All values below are calculated results, not measurements: minimum direct gap and ionisation energy of 15 single layers, obtained with HSE06@PBE using GPAW. Structures were not relaxed at this level but taken from an r2SCAN relaxation.

```
crystal  minimum direct gap (eV)  ionisation energy (eV)
BiSbTe3                      1.4                     5.4
HfSn3S8                      2.2                     7.2
GaN                          3.8                     6.2
CdCl2                        5.3                     9.0
Tl2Se                        2.1                     4.6
PdSe2                        2.3                     6.0
PbI2                         3.6                     6.9
CdF2                         5.9                    10.3
BiSbS3                       2.0                     6.3
Zr2SeS3                      1.9                     6.6
Bi                           1.0                     4.4
Hf2SeS3                      1.9                     6.6
ZrBr2                        1.2                     4.5
SbI3                         3.0                     6.6
Sn2Se3S                      1.6                     6.6
```

Ionisation energy tends to follow minimum direct gap: the entries with a larger minimum direct gap mostly show a higher ionisation energy. PdSe2 goes against this: its minimum direct gap is larger than that of Zr2SeS3 (2.3 eV against 1.9 eV), yet its ionisation energy is lower (6.0 eV against 6.6 eV). For the 3 entries that contain bismuth, the average minimum direct gap comes to 1.5 eV, and for the remainder to 2.9 eV. The largest minimum direct gap in the table belongs to CdF2 (5.9 eV), the smallest to Bi (1.0 eV).